Computed band gap, volume per atom and density of crystals of space group P2_1

Below are 6 crystals of space group P2_1 with their band gap, volume per atom and density. All values are calculated: PBE, run in GPAW.

```
crystal   band gap (eV)  volume per atom (Å³)  density (g/cm³)
BaSnF4              4.0                  19.8              4.7
CaSnF4              3.8                  18.0              3.6
SrSnF4              3.6                  16.6              4.7
PdPtSiGe            0.0                  16.0             10.4
CoIrGe2             0.0                  14.1             11.7
Co3NiSi4            0.0                  11.1              6.5
```

The band gap and the volume per atom tend to rise together in this table. Mean band gap: 3.8 eV for the 3 crystals that contain tin, 0.0 eV for the rest.

Band gaps calculated with PBE are usually smaller than measured ones.